The table lists the band gap, electron affinity and surface energy of 10 films that contain hafnium, all calculated with PBEsol in GPAW.

<table>
<tr><th>crystal</th><th>crystal structure</th><th>film</th><th>band gap (eV)</th><th>electron affinity (eV)</th><th>surface energy (J/m²)</th></tr>
<tr><td>HfMoO5(100)</td><td>Pmn2_1</td><td>5.7 Å</td><td>2.138</td><td>4.755</td><td>0.48</td></tr>
<tr><td>HfGeO4(100)</td><td>I-4m2</td><td>5.7 Å</td><td>2.590</td><td>3.830</td><td>0.93</td></tr>
<tr><td>HfTeO(11-20)</td><td>P3m1</td><td>8.8 Å</td><td>1.079</td><td>4.479</td><td>0.54</td></tr>
<tr><td>RbHfAgTe3(001)</td><td>P2_1/m</td><td>10.0 Å</td><td>0.747</td><td>4.283</td><td>0.28</td></tr>
<tr><td>HfSO(001)</td><td>P2_13</td><td>5.6 Å</td><td>2.571</td><td>3.166</td><td>1.42</td></tr>
<tr><td>HfWN2O2(010)</td><td>Pc</td><td>5.0 Å</td><td>2.350</td><td>5.050</td><td>0.48</td></tr>
<tr><td>Hf2In2O7(010)</td><td>C2/m</td><td>9.0 Å</td><td>2.769</td><td>4.335</td><td>0.87</td></tr>
<tr><td>Zr4HfO10(101)</td><td>I4/m</td><td>8.5 Å</td><td>3.884</td><td>2.482</td><td>1.20</td></tr>
<tr><td>BaSrHfTiO6(100)</td><td>I-4</td><td>5.7 Å</td><td>3.613</td><td>1.286</td><td>1.02</td></tr>
<tr><td>HfO2(010)</td><td>P2_1/c</td><td>10.4 Å</td><td>1.887</td><td>1.756</td><td>2.76</td></tr>
</table>

The electron affinity and the surface energy tend to move in opposite directions: a larger electron affinity usually comes with a lower surface energy. Compare HfTeO(11-20) with RbHfAgTe3(001): a larger electron affinity for HfTeO(11-20) (4.479 eV against 4.283 eV) comes with a higher surface energy (0.54 J/m² against 0.28 J/m²). The largest electron affinity belongs to HfWN2O2(010) (5.050 eV), the smallest electron affinity to BaSrHfTiO6(100) (1.286 eV).